**Table of change in volume per atom, substitution energy and distance to the site's neighbours for point defects in crystals that contain niobium**

Change in volume per atom, substitution energy and distance to the site's neighbours of 15 point defects in crystals that contain niobium, from PBE calculations in VASP 6.6.1.

\begin{tabular}{lrrrrr}
\hline
crystal & crystal structure & defect & change in volume (\%) & substitution energy (eV) & mean distance to neighbours (Å) \\
\hline
NbMnO4 & Cmmm & Hf-doped, cell of 24 atoms & 1.072 & -5.3 & 2.066 \\
Nb3AlCN3 & Pmm2 & P-doped, cell of 32 atoms & 3.473 & 1.5 & 2.400 \\
K2TaNbO6 & Fm-3m & Ca-doped, cell of 30 atoms & -0.195 & -1.8 & 2.792 \\
HfTi2NbN4 & P3m1 & Bi-doped, cell of 32 atoms & 4.250 & 8.1 & 2.368 \\
LiNbO3 & R3c & Mn-doped, cell of 40 atoms & 1.048 & 2.9 & 2.186 \\
TiTaNbAl9 & Fmm2 & Cd-doped, cell of 36 atoms & 1.153 & 1.3 & 2.879 \\
TiNb2C3 & Immm & Cl-doped, cell of 30 atoms & 3.592 & 1.6 & 2.490 \\
TaNbRu2 & P4/mmm & Hf-doped, cell of 32 atoms & 0.234 & -0.6 & 2.728 \\
Nb2GaC & P6\_3/mmc & B-doped, cell of 32 atoms & 0.499 & 0.3 & 2.218 \\
NbSnS2 & P6\_3/mmc & As-doped, cell of 32 atoms & -0.457 & 0.6 & 2.707 \\
TaNbN & P31m & C-doped, cell of 27 atoms & 0.383 & 1.0 & 2.167 \\
ZrNbF6 & Fm-3m & Sc-doped, cell of 32 atoms & -1.269 & -2.1 & 2.079 \\
Nb2W3C2N3 & P-6m2 & B-doped, cell of 40 atoms & 0.381 & 0.2 & 2.241 \\
Ti3NbAl2C2 & P3m1 & N-doped, cell of 32 atoms & -0.718 & -2.0 & 2.098 \\
TaNbAsP & Pc & Mo-doped, cell of 32 atoms & -0.546 & 1.0 & 2.557 \\
\hline
\end{tabular}

Substitution energy and change in volume per atom tend to rise together in this table. An exception is Mo-doped TaNbAsP: its substitution energy is higher than that of Hf-doped NbMnO4 (1.0 eV against -5.3 eV), yet its change in volume per atom is smaller (-0.546 % against 1.072 %). Of all entries, Bi-doped HfTi2NbN4 has the highest substitution energy and Hf-doped NbMnO4 the lowest substitution energy, with 8.1 eV and -5.3 eV. Mean substitution energy: 2.7 eV for the 4 crystals that contain nitrogen, -0.4 eV for the rest. Neutral defects only, with energies taken relative to the pure elements as the source and sink of atoms.